# Maximum zone-centre phonon frequency without LO shift and longitudinal speed of sound calculated for crystals that contain lanthanum

For 12 crystals that contain lanthanum we calculated the maximum zone-centre phonon frequency without LO shift and longitudinal speed of sound with PET-OMat-S, using UPET. The results are collected in the table below.

```
crystal      structure  max. phonon at Γ, no LO shift (cm⁻¹)  longitudinal speed of sound (km/s)
La4Mn3FeSi4       Pmm2                                358.89                               3.182
LaMg         CsCl type                                192.84                               3.473
NaLaAsI         P4/mmm                                168.24                               3.740
La3CoBr3         Pm-3m                                167.67                               3.757
La3InN           Pm-3m                                285.94                               4.210
LaAl2As2         P-3m1                                286.52                               4.540
LaGa5Fe         P4/mmm                                233.27                               4.547
LaFeAs2O6          R3m                                740.77                               4.613
Li2La2Si2Sn     Cmc2_1                                431.52                               4.637
La2Mg17           R-3m                                316.51                               5.366
LaNbC2            R-3m                                601.80                               6.569
La3Al2FeO9      P4/mmm                                713.68                               6.830
```

Crystals with a higher longitudinal speed of sound generally have a higher maximum zone-centre phonon frequency without LO shift as well. The comparison of LaGa5Fe with La4Mn3FeSi4 runs counter to this trend. Although LaGa5Fe has the higher longitudinal speed of sound of the two (4.547 km/s against 3.182 km/s), its maximum zone-centre phonon frequency without LO shift is lower (233.27 cm⁻¹ against 358.89 cm⁻¹).